Computed mean nearest-neighbour distance, formation energy and density for a set of crystals that contain zinc

The table contains 13 crystals that contain zinc. For each crystal it shows the mean nearest-neighbour distance, formation energy and density, calculated with PBE in GPAW 26.7.0.

```
crystal               mean nearest-neighbour distance (Å)  formation energy (eV/atom)  density (g/cm³)
MgZnSe2 (P3m1)                                      2.516                     -0.9726            4.083
Zn8TeSe2S5 (Pm)                                     2.390                     -0.7185            4.568
MgZnO2 (R-3m)                                       2.135                     -1.9830            5.118
ZnCu3Se3S (Pm)                                      2.338                     -0.2547            5.252
Zn2TeSe (P3m1)                                      2.533                     -0.5588            5.300
Zn4Hg4TeSe3S4 (P3m1)                                2.458                     -0.4326            6.243
MgZn2HgO4 (P3m1)                                    2.019                     -1.3778            6.408
Zn3Pb3Se4S2 (P4mm)                                  2.557                     -0.3911            6.652
ZnPb2S3 (P-3m1)                                     2.828                     -0.4667            6.864
ZnCdTe2 (R-3m)                                      2.933                     -0.2150            6.882
Zr2VZn3 (R-3m)                                      2.746                     -0.1727            7.023
ZnPbTe2 (R-3m)                                      3.004                     -0.2532            7.532
ZnNiRuSn (P4mm)                                     2.655                     -0.0732            9.729
```

- Among these crystals, the formation energy ranges from -1.9830 eV/atom for MgZnO2 to -0.0732 eV/atom for ZnNiRuSn.
- In general, the density is higher where the formation energy is higher, although there are exceptions.
- Compare ZnCu3Se3S and MgZn2HgO4. ZnCu3Se3S has the higher formation energy, -0.2547 eV/atom against -1.3778 eV/atom. Its density, however, is lower: 5.252 g/cm³ against 6.408 g/cm³.
- Averaged over the 3 crystals that contain magnesium, the formation energy is -1.4445 eV/atom. Averaged over the rest, it is -0.3537 eV/atom.
- The formation energy of ZnCu3Se3S is -0.2547 eV/atom and that of ZnPbTe2 is -0.2532 eV/atom, almost the same. Their densities, 5.252 g/cm³ and 7.532 g/cm³, differ clearly.